**Computed volume per atom, minimum optical phonon frequency, formation energy and density of crystals that contain aluminium**

I calculated the volume per atom, minimum optical phonon frequency, formation energy and density of 17 crystals that contain aluminium with PBEsol in CP2K. The results are in the table.

| crystal | structure | volume per atom (Å³) | min. optical phonon at Γ (cm⁻¹) | formation energy (eV/atom) | density (g/cm³) |
|---|---|---|---|---|---|
| InAlSb2 | R3m | 32.800 | 37 | -0.063 | 4.877 |
| Al2GaIn3Sb6 | P3m1 | 32.648 | 25 | -0.074 | 5.081 |
| VAl | WC type | 14.181 | 198 | -0.131 | 4.562 |
| AlAuTe2 | P-3m1 | 24.361 | 78 | -0.179 | 8.165 |
| AlNi4Ge3 | Im-3m | 12.495 | 36 | -0.200 | 7.968 |
| Al3GaSb2As2 | Fmm2 | 26.562 | 72 | -0.218 | 4.251 |
| AlAuSe2 | P-3m1 | 19.941 | 25 | -0.256 | 7.950 |
| AlPb2PS6 | Fm-3m | 20.237 | -154 | -0.286 | 5.454 |
| AlCuAgPd | F-43m | 14.261 | 134 | -0.346 | 8.873 |
| SrAlSi | P-6m2 | 24.437 | 100 | -0.398 | 3.232 |
| Al2InAsP2 | I-4m2 | 23.226 | 77 | -0.402 | 3.642 |
| AlAuS2 | P-3m1 | 17.145 | -85 | -0.429 | 6.975 |
| AlCd2AgSe4 | I-42m | 26.596 | 33 | -0.565 | 5.272 |
| AlInS3 | P6_3/mmc | 20.630 | -36 | -0.806 | 3.831 |
| Al2Pt | antifluorite | 17.244 | 241 | -0.869 | 7.994 |
| AlBi3O6 | R3 | 14.511 | 88 | -1.446 | 8.582 |
| ScAlO3 | R-3c | 9.480 | -205 | -3.263 | 4.202 |

The minimum optical phonon frequency ranges from -205 cm⁻¹ for ScAlO3 to 241 cm⁻¹ for Al2Pt. The minimum optical phonon frequency does not follow the density in any clear way in this set. With one element replaced by the next down its group, the minimum optical phonon frequency rises throughout: AlAuS2 -85 cm⁻¹, AlAuSe2 25 cm⁻¹, AlAuTe2 78 cm⁻¹. AlNi4Ge3 and Al2Pt show that a similar density need not mean a similar minimum optical phonon frequency: 7.968 g/cm³ and 7.994 g/cm³, but 36 cm⁻¹ and 241 cm⁻¹.

A negative entry among the phonon frequencies is how the table marks an imaginary frequency, and it means the structure is not stable as given.